## Basal-plane product of resistivity and mean free path, density of states near the Fermi level, elastic constant C33 and elastic constant C11 for a set of crystals of space group R3m

Listed are 15 crystals of space group R3m together with their basal-plane product of resistivity and mean free path, density of states near the Fermi level, elastic constant C33 and elastic constant C11. The values were calculated in the unnamed code with PBEsol.

| crystal | basal-plane product of resistivity and mean free path (×10⁻¹⁶ Ω m²) | DOS within 0.2 eV of the Fermi level (states/eV per atom) | C33 (GPa) | C11 (GPa) |
|---|---|---|---|---|
| TiVC | 9.39 | 0.850 | 261 | 333.82 |
| ZrNbC | 12.33 | 0.670 | 275 | 303.77 |
| TaVMoC2 | 8.55 | 0.622 | 465 | 486.69 |
| VWN | 9.17 | 0.615 | 475 | 459.34 |
| VWC2 | 8.72 | 0.596 | 320 | 309.89 |
| BaNiCu2 | 10.07 | 0.559 | 105 | 150.25 |
| TiMoN | 11.37 | 0.548 | 437 | 403.94 |
| TiNbN2 | 9.24 | 0.544 | 336 | 301.02 |
| NbVCS | 9.53 | 0.532 | 339 | 356.20 |
| GaMo2C | 8.70 | 0.520 | 353 | 351.30 |
| V2GaC | 9.50 | 0.518 | 343 | 367.10 |
| VWPC | 10.86 | 0.507 | 399 | 395.26 |
| NbSiC2 | 14.76 | 0.461 | 386 | 371.25 |
| TaMoCN | 7.12 | 0.358 | 404 | 522.15 |
| Ti2SiN | 9.73 | 0.320 | 386 | 328.71 |

In general, a higher elastic constant C33 goes together with a higher elastic constant C11 in this set, although the relation is not strict. The tendency does not hold for TiNbN2 and TiVC. With an elastic constant C33 of 336 GPa, TiNbN2 exceeds TiVC (261 GPa) in this respect, but its elastic constant C11 of 301.02 GPa is lower than that of TiVC, which is 333.82 GPa. Another case of this kind concerns Ti2SiN and NbVCS. The elastic constant C33 of Ti2SiN is higher, at 386 GPa as opposed to 339 GPa, while its elastic constant C11 is lower, with 328.71 GPa for Ti2SiN and 356.20 GPa for NbVCS. A mean elastic constant C33 of 415 GPa is found for the 4 entries that contain molybdenum, compared with 330 GPa for the rest of the table. The highest elastic constant C33 in the table belongs to VWN (475 GPa), the lowest to BaNiCu2 (105 GPa).